Calculated mean nearest-neighbour distance and band gap for crystals that contain tellurium

This page collects calculated mean nearest-neighbour distance and band gap for 15 crystals that contain tellurium. The calculations used r2SCAN in the unnamed plane-wave code. The column for mean atomic mass comes from the formula alone.

```
crystal      structure  mean nearest-neighbour distance (Å)  mean atomic mass (u)  band gap (eV)
Pb2TeSe           Pmmm                                3.131                155.24           0.64
HfTe2            Fd-3m                                2.897                144.56           0.00
CdPbTeSe          P3m1                                2.781                131.55           1.00
ZnCd3Hg2Te6       P3m1                                2.794                130.78           0.50
AuPd2Te6         P-31m                                2.741                130.60           0.00
Mg2CdHg2Te5      I-4m2                                2.815                120.02           0.90
PtGeTeSe        P4/mmm                                2.761                118.57           0.00
VAg3Te4          P-43m                                2.654                110.62           0.63
MnCdTe2          P-4m2                                2.773                105.64           0.97
Mg2ZnCd2Te5        R3m                                2.761                 97.68           1.57
GeSn2TeSe3          Cm                                2.797                 96.37           0.00
Sn3TeS2          P-3m1                                2.962                 91.31           0.00
KAlTe2          I4/mcm                                2.859                 80.32           2.16
Ge8Te4SeS3        R-3m                                2.812                 79.16           0.24
Be4CdTe5         I-4m2                                2.498                 78.65           2.17
```

The table shows no clear link between band gap and mean atomic mass. Averaged over the 3 crystals that contain germanium, the band gap is 0.08 eV. For the rest it is 0.88 eV.